Below are the mean nearest-neighbour distance, formation energy and density of 17 crystals of space group R3. The calculations used PET-OMat-S as implemented in UPET. The column for mean atomic mass comes from the formula, not from the calculations.

```
crystal         mean nearest-neighbour distance (Å)  mean atomic mass (u)  formation energy (eV/atom)  density (g/cm³)
Al5BN6                                       1.7694                    19                      -1.297              3.3
Ge3Sn3N8                                     1.9070                    49                       0.176              6.0
AlAs2N3                                      1.9086                    36                       0.208              4.4
Fe3RuSi4                                     2.2946                    48                      -0.516              6.8
Co3NiSi4                                     2.3159                    43                      -0.575              6.6
Co4Si3Ge                                     2.3247                    49                      -0.491              7.2
Co6NiPdSi8                                   2.3271                    46                      -0.537              6.8
Co3IrSi4                                     2.3325                    60                      -0.591              8.6
Fe4Te3S5                                     2.3487                    64                      -0.282              6.7
Co3PdSi3Ge                                   2.3559                    55                      -0.410              7.5
AlGa5Sb3P3                                   2.4711                    69                      -0.202              4.5
Mg2ZrTiS6                                    2.4723                    38                      -1.366              3.1
In8AsP7                                      2.5613                    76                      -0.105              5.1
In4Ni3Pt                                     2.6724                   104                      -0.159             10.3
FeIr3Sn4                                     2.7119                   138                       0.004             13.1
In6NiCu2Ag3Au3                               2.7157                   119                      -0.062              9.9
CoIr3Sn4                                     2.7166                   139                      -0.041             13.2
```

Crystals with a higher mean atomic mass mostly have a larger mean nearest-neighbour distance as well. The tendency does not hold for Ge3Sn3N8 and Mg2ZrTiS6. Although Ge3Sn3N8 has a higher mean atomic mass (49 u against 38 u), its mean nearest-neighbour distance of 1.9070 Å is smaller than the 2.4723 Å of Mg2ZrTiS6. Of all entries, CoIr3Sn4 has the largest mean nearest-neighbour distance (2.7166 Å) and Al5BN6 the smallest mean nearest-neighbour distance (1.7694 Å).